### Computed elastic constant C11, mean nearest-neighbour distance and minimum optical phonon frequency for a set of crystals of four elements

The table below lists the elastic constant C11, mean nearest-neighbour distance and minimum optical phonon frequency of 10 crystals of four elements. All values were calculated with PBE in SIESTA 5.4.2.

| crystal | structure | C11 (GPa) | mean nearest-neighbour distance (Å) | min. optical phonon at Γ (cm⁻¹) |
|---|---|---|---|---|
| CaHgGeSe3 | P-6 | 15 | 2.660 | 32 |
| Cd3HgSeS3 | P3m1 | 73 | 2.595 | 23 |
| Ba2YNbO6 | Fm-3m | 272 | 2.236 | -75 |
| KNbSO2 | P4mm | 158 | 2.203 | 90 |
| MgGeSbN | P3m1 | 110 | 2.166 | 106 |
| AlGa2SbN2 | P3m1 | 175 | 2.084 | 44 |
| AlGaPN | P3m1 | 151 | 2.061 | 112 |
| Cr2FeRuN | P4/mmm | 567 | 2.037 | -178 |
| Na2TaNbO6 | R3 | 218 | 2.035 | 64 |
| VWCO | P3m1 | 273 | 1.948 | 81 |

- The two ends of the elastic constant C11 column are Cr2FeRuN, whose value of 567 GPa is the highest, and CaHgGeSe3, whose value of 15 GPa is the lowest.
- The mean nearest-neighbour distance mostly runs against the elastic constant C11, so that a higher elastic constant C11 tends to come with a smaller mean nearest-neighbour distance.
- One exception is Ba2YNbO6 compared with AlGaPN: its elastic constant C11 is higher, 272 GPa against 151 GPa, but its mean nearest-neighbour distance of 2.236 Å is larger than the 2.061 Å of AlGaPN.

Negative entries in the phonon frequency table represent imaginary frequencies. Where such a value appears, the structure is not stable in the form given. The calculations describe the crystals as given, but they do not establish that all of them can be made. Some have so far existed only on paper.